# Calculated electronic permittivity and band gap for crystals that contain oxygen

The table lists the electronic permittivity and band gap of 14 crystals that contain oxygen, calculated with PBEsol in VASP 6.6.1.

| crystal | structure | electronic relative permittivity | band gap (eV) |
|---|---|---|---|
| NaBrO3 | R3m | 3.09 | 3.3 |
| ZnAl2O4 | spinel | 3.46 | 4.0 |
| Y2Ge2O7 | C2/m | 3.53 | 4.0 |
| BeO | rock salt | 3.69 | 8.2 |
| Th2SiGeO8 | I-4m2 | 3.88 | 4.4 |
| BaSbClO2 | Cmcm | 4.20 | 2.9 |
| Y2O3 | R-3c | 4.22 | 4.4 |
| YAlO3 | R-3c | 4.28 | 5.0 |
| K2PdO2 | Immm | 4.29 | 1.3 |
| SrLaInO4 | I4mm | 4.54 | 2.8 |
| Ca4PdO6 | R-3c | 5.12 | 1.8 |
| Cs3CuO | P6_3/mmc | 5.33 | 1.5 |
| Sr2ZrPdO6 | Fm-3m | 6.32 | 1.4 |
| RuSO | Pmn2_1 | 13.21 | 1.3 |

There is a tendency for the electronic permittivity to be lower when the band gap is larger. The tendency does not hold for YAlO3 and NaBrO3. Although YAlO3 has a larger band gap (5.0 eV against 3.3 eV), its electronic permittivity of 4.28 is higher than the 3.09 of NaBrO3. The electronic permittivity is highest for RuSO, at 13.21, and lowest for NaBrO3, at 3.09.